Computed lattice parameter b and volume per atom of crystals of space group I4/m

Listed below are 6 crystals of space group I4/m together with their lattice parameter b and volume per atom. The values come from PBEsol calculations performed in the unnamed plane-wave code.

```json
[
  {"crystal": "CoAu4", "b (Å)": 4.896, "volume per atom (Å³)": 15.87},
  {"crystal": "NiAg4", "b (Å)": 3.943, "volume per atom (Å³)": 15.36},
  {"crystal": "Ag4Ru", "b (Å)": 4.890, "volume per atom (Å³)": 16.04},
  {"crystal": "CoAg4", "b (Å)": 4.853, "volume per atom (Å³)": 15.51},
  {"crystal": "CoCu4", "b (Å)": 4.333, "volume per atom (Å³)": 11.15},
  {"crystal": "VPt4", "b (Å)": 3.845, "volume per atom (Å³)": 14.53}
]
```

In general, the volume per atom rises with the lattice parameter b, though not in every case. CoAu4 and Ag4Ru run counter to this tendency. CoAu4 has the larger lattice parameter b of the two, 4.896 Å against 4.890 Å, but a smaller volume per atom, 15.87 Å³ against 16.04 Å³. A mean volume per atom of 15.64 Å³ is found for the 3 crystals that contain silver, against 13.85 Å³ for all other entries. The volume per atom rises monotonically along CoCu4 11.15 Å³, CoAg4 15.51 Å³, CoAu4 15.87 Å³, in which only one element changes down the group.